### Calculated minimum direct gaps of crystals that contain oxygen

We calculated the minimum direct gaps of 13 crystals that contain oxygen with AM05. The runs were done in Elk. The table shows the results. The structures come from an earlier relaxation with PBE. The mean atomic mass comes from the formula, not from the calculations.

| crystal | mean atomic mass (u) | minimum direct gap (eV) |
|---|---|---|
| ZrGeO4 (P-4m2) | 38.0 | 1.0 |
| HfO2 (fluorite) | 70.2 | 3.7 |
| AlCuO2 (R-3m) | 30.6 | 2.6 |
| La2O3 (P-3m1) | 65.2 | 4.0 |
| ZrTiO4 (P-4m2) | 33.8 | 2.4 |
| SrZrO3 (cubic perovskite) | 45.4 | 3.6 |
| HfPbO3 (cubic perovskite) | 86.7 | 2.4 |
| BaTiO3 (cubic perovskite) | 46.6 | 1.8 |
| ZrHfO4 (P-4m2) | 55.6 | 4.3 |
| BaTiO3 (R3m) | 46.6 | 3.0 |
| ZrO2 (P4_2/nmc) | 41.1 | 4.1 |
| SrTiO3 (cubic perovskite) | 36.7 | 2.1 |
| SnPbO3 (cubic perovskite) | 74.8 | 2.1 |

The minimum direct gap ranges from 1.0 eV for ZrGeO4 to 4.3 eV for ZrHfO4. The mean atomic mass varies without a clear pattern as the minimum direct gap changes.